## Selected crystals that contain osmium and their calculated volume per atom and density

The following table presents the volume per atom and density of 9 crystals that contain osmium, as calculated with r2SCAN using VASP. The column for mean atomic mass is derived from the composition of each crystal rather than from the calculations.

<table>
<tr><th>crystal</th><th>structure</th><th>mean atomic mass (u)</th><th>volume per atom (Å³)</th><th>density (g/cm³)</th></tr>
<tr><td>HfOsSi</td><td>P-62m</td><td>132.27</td><td>15.56</td><td>14.114</td></tr>
<tr><td>Ga3Os</td><td>P4_2/mnm</td><td>99.85</td><td>17.83</td><td>9.300</td></tr>
<tr><td>Al4FeOs</td><td>Pmc2_1</td><td>59.00</td><td>13.56</td><td>7.227</td></tr>
<tr><td>LuOs2Si2</td><td>I4/mmm</td><td>122.32</td><td>16.34</td><td>12.432</td></tr>
<tr><td>RuOs</td><td>WC type</td><td>145.65</td><td>13.77</td><td>17.568</td></tr>
<tr><td>Ni2OsSi</td><td>Heusler</td><td>83.93</td><td>11.75</td><td>11.862</td></tr>
<tr><td>OsS2</td><td>rutile</td><td>84.78</td><td>17.45</td><td>8.070</td></tr>
<tr><td>TaOs</td><td>Imma</td><td>185.59</td><td>16.11</td><td>19.134</td></tr>
<tr><td>TiOsSb</td><td>P31m</td><td>119.95</td><td>18.20</td><td>10.945</td></tr>
</table>

The volume per atom ranges from 11.75 Å³ for Ni2OsSi to 18.20 Å³ for TiOsSb. No evident connection between the volume per atom and the density can be discerned in these data. In terms of atomic quantities, the density is the mean atomic mass divided by the volume per atom, and the factor 1.6605 converts u per Å³ into g/cm³. Although the volume per atom of Al4FeOs (13.56 Å³) is close to that of RuOs (13.77 Å³), the two crystals differ markedly in density: 7.227 g/cm³ against 17.568 g/cm³.